### Calculated longitudinal speed of sound, electronic permittivity and static permittivity across crystals of four elements

This table covers 8 crystals of four elements. Its columns show the longitudinal speed of sound, electronic permittivity and static permittivity. Each value is the result of a calculation with PBE, done in the unnamed code.

| crystal | longitudinal speed of sound (km/s) | electronic relative permittivity | static relative permittivity |
|---|---|---|---|
| ZnAlInSe4 (I-4) | 3.581 | 7.118 | 10.47 |
| Mg2SiSnN4 (I-4) | 7.680 | 5.295 | 9.74 |
| AlGa4InN6 (Cm) | 7.140 | 6.088 | 11.09 |
| ScAl3Ga2N6 (P3m1) | 8.369 | 5.467 | 10.45 |
| YScInN3 (Imm2) | 6.920 | 9.572 | 65.02 |
| YSc2GaN4 (R3m) | 7.488 | 10.143 | 59.03 |
| Sc2AlGaN4 (Cm) | 8.653 | 8.692 | 63.86 |
| YAlInN3 (P-3m1) | 6.771 | 8.465 | 59.69 |

Sc2AlGaN4 has the highest longitudinal speed of sound in the table, at 8.653 km/s. ZnAlInSe4 has the lowest, at 3.581 km/s. Does the longitudinal speed of sound follow the electronic permittivity here? Not in any clear way. Group the crystals by whether they contain indium. The 4 that do have a mean longitudinal speed of sound of 6.103 km/s. The others have 8.047 km/s.